Using LAK in VASP 6.6.1, we computed the volume per atom, density and density of states near the Fermi level of 9 crystals of two elements. The table summarizes what came out. Unlike the other columns, the mean atomic mass needs no calculation, since the formula alone determines it.

```
crystal    structure  volume per atom (Å³)  density (g/cm³)  mean atomic mass (u)  DOS within 0.2 eV of the Fermi level (states/eV per atom)
IrRu         WC type                  14.3           16.991                   147                                                       0.91
NiPt       CsCl type                  13.6           15.534                   127                                                       1.55
HfN      zinc blende                  14.9           10.748                    96                                                       0.30
VMo3            Immm                  15.7            8.973                    85                                                       0.47
MoN          WC type                  10.4            8.785                    55                                                       0.57
LaBi       rock salt                  38.9            7.422                   174                                                       0.09
ZrH2          I4/mmm                   9.5            5.458                    31                                                       0.21
TiSi2           Cmcm                  14.3            4.027                    35                                                       0.24
Mg5Pb            R32                  23.7            3.838                    55                                                       0.39
```

Of the crystals listed, NiPt has the highest density of states near the Fermi level (1.55 states/eV per atom) and LaBi has the lowest density of states near the Fermi level (0.09 states/eV per atom). Sorting by density and by density of states near the Fermi level gives broadly similar orders, since crystals with a higher density tend to have a higher density of states near the Fermi level. LaBi and Mg5Pb go against this tendency. The density of LaBi (7.422 g/cm³) is higher than that of Mg5Pb (3.838 g/cm³), yet its density of states near the Fermi level (0.09 states/eV per atom) is lower than the density of states near the Fermi level of Mg5Pb (0.39 states/eV per atom).